Density of states near the Fermi level and degree of spin polarisation near the Fermi level computed for a set of crystals that contain sulfur

The values of density of states near the Fermi level and degree of spin polarisation near the Fermi level shown here for 17 crystals that contain sulfur were obtained from calculations with r2SCAN, run in the unnamed code. Before these calculations, all structures were relaxed with PBE+D3(BJ). The mean atomic mass depends only on the formula of a crystal and is therefore not part of the calculated results.

```
crystal    structure  DOS within 0.2 eV of the Fermi level (states/eV per atom)  mean atomic mass (u)  degree of spin polarisation (%)
VS2             Imma                                                      0.269                 38.35                              100
Cr2MoS6         C2/m                                                      0.471                 43.59                               17
ZrVS4          P-6m2                                                      0.164                 45.07                               29
VMoS4          P-6m2                                                      0.137                 45.86                               53
VSnS4           P2/m                                                      0.458                 49.65                               73
NbVSnS6           Cm                                                      0.279                 50.55                               32
HfVS4           C2/m                                                      0.327                 59.61                               89
TiReS4         P-6m2                                                      0.485                 60.39                               63
VWS4           P-6m2                                                      0.141                 60.50                               58
VMoTeS3         P3m1                                                      0.266                 61.78                               62
V2Se3S          P3m1                                                      0.205                 61.81                               43
VPtS4           P2/m                                                      0.432                 62.38                               64
ZrReS4         P-6m2                                                      0.499                 67.61                               35
VWSeS3          P3m1                                                      0.097                 68.32                               52
V2TeSe2S        P3m1                                                      0.281                 69.91                               52
VWTeS3          P3m1                                                      0.266                 76.43                               60
Re2TeSe2S       P3m1                                                      0.582                115.00                               41
```

In this table, mean atomic mass and degree of spin polarisation near the Fermi level show no clear relation to each other. For VSnS4 and NbVSnS6, the mean atomic mass is nearly equal (49.65 u against 50.55 u), whereas the degree of spin polarisation near the Fermi level differs markedly (73 % against 32 %).